For 18 point defects in crystals that contain oxygen, the table gives the maximum atomic spin moment and maximum gap near the Fermi level. These values come from calculations with PBEsol, carried out in GPAW 26.7.0.

```json
[
  {"crystal": "Ba4Ta2O9", "crystal structure": "P6_3/m", "defect": "Ba vacancy (site 3 of 3), cell of 29 atoms", "max. spin moment of an atom (μB)": 0.14, "max. gap near the Fermi level (eV)": 4.3},
  {"crystal": "SiO2", "crystal structure": "I-4m2", "defect": "10% Ag", "max. spin moment of an atom (μB)": 0.14, "max. gap near the Fermi level (eV)": 3.6},
  {"crystal": "HfO2", "crystal structure": "P2_1/c", "defect": "25% Cu", "max. spin moment of an atom (μB)": 0.31, "max. gap near the Fermi level (eV)": 3.5},
  {"crystal": "CsIO3", "crystal structure": "R3m", "defect": "25% Si, −1.6% biaxial strain in the (0001) plane", "max. spin moment of an atom (μB)": 0.10, "max. gap near the Fermi level (eV)": 3.3},
  {"crystal": "NbInSi2O8", "crystal structure": "I-4m2", "defect": "Nb-on-Si antisite (site 1 of 2), cell of 36 atoms", "max. spin moment of an atom (μB)": 0.23, "max. gap near the Fermi level (eV)": 3.0},
  {"crystal": "HfTiO4", "crystal structure": "P2_12_12", "defect": "Ta-doped, cell of 24 atoms", "max. spin moment of an atom (μB)": 0.23, "max. gap near the Fermi level (eV)": 2.9},
  {"crystal": "ZnSiO3", "crystal structure": "Ibam", "defect": "25% In", "max. spin moment of an atom (μB)": 0.15, "max. gap near the Fermi level (eV)": 2.4},
  {"crystal": "CO2", "crystal structure": "Ima2", "defect": "12.5% P", "max. spin moment of an atom (μB)": 0.35, "max. gap near the Fermi level (eV)": 2.3},
  {"crystal": "MgCdSn2O6", "crystal structure": "R3", "defect": "25% Al", "max. spin moment of an atom (μB)": 0.08, "max. gap near the Fermi level (eV)": 2.0},
  {"crystal": "SiGeO4", "crystal structure": "P2_1", "defect": "F-doped, cell of 24 atoms", "max. spin moment of an atom (μB)": 0.22, "max. gap near the Fermi level (eV)": 1.8},
  {"crystal": "MgTiB2O6", "crystal structure": "R-3", "defect": "25% Cu", "max. spin moment of an atom (μB)": 0.65, "max. gap near the Fermi level (eV)": 1.6},
  {"crystal": "MgZn4O5", "crystal structure": "Cm", "defect": "Zn vacancy (site 3 of 4), cell of 29 atoms", "max. spin moment of an atom (μB)": 0.16, "max. gap near the Fermi level (eV)": 1.3},
  {"crystal": "VPbO3", "crystal structure": "P4mm", "defect": "H-doped, cell of 30 atoms", "max. spin moment of an atom (μB)": 1.58, "max. gap near the Fermi level (eV)": 1.3},
  {"crystal": "YTaO4", "crystal structure": "P2/c", "defect": "6.25% P", "max. spin moment of an atom (μB)": 0.20, "max. gap near the Fermi level (eV)": 1.0},
  {"crystal": "CuCrO2", "crystal structure": "C2/m", "defect": "Co-doped, cell of 32 atoms", "max. spin moment of an atom (μB)": 2.57, "max. gap near the Fermi level (eV)": 0.9},
  {"crystal": "Cr2O3", "crystal structure": "R-3c", "defect": "H interstitial, cell of 41 atoms", "max. spin moment of an atom (μB)": 2.79, "max. gap near the Fermi level (eV)": 0.9},
  {"crystal": "ScFeBi2O6", "crystal structure": "R3", "defect": "Ti-doped, cell of 30 atoms", "max. spin moment of an atom (μB)": 3.89, "max. gap near the Fermi level (eV)": 0.8},
  {"crystal": "NbFeO4", "crystal structure": "I-4m2", "defect": "Mg-doped, cell of 36 atoms", "max. spin moment of an atom (μB)": 3.69, "max. gap near the Fermi level (eV)": 0.2}
]
```

No crystal in the table exceeds the Ba vacancy in Ba4Ta2O9 in maximum gap near the Fermi level, which reaches 4.3 eV there, and none falls below Mg-doped NbFeO4, at 0.2 eV. As a rule, though not a strict one, the crystals with a larger maximum gap near the Fermi level are those with a smaller maximum atomic spin moment. One exception is HfO2 with 25% Cu compared with MgCdSn2O6 with 25% Al. Although the maximum gap near the Fermi level of HfO2 with 25% Cu is larger, at 3.5 eV against 2.0 eV, its maximum atomic spin moment of 0.31 μB is larger than the 0.08 μB of MgCdSn2O6 with 25% Al.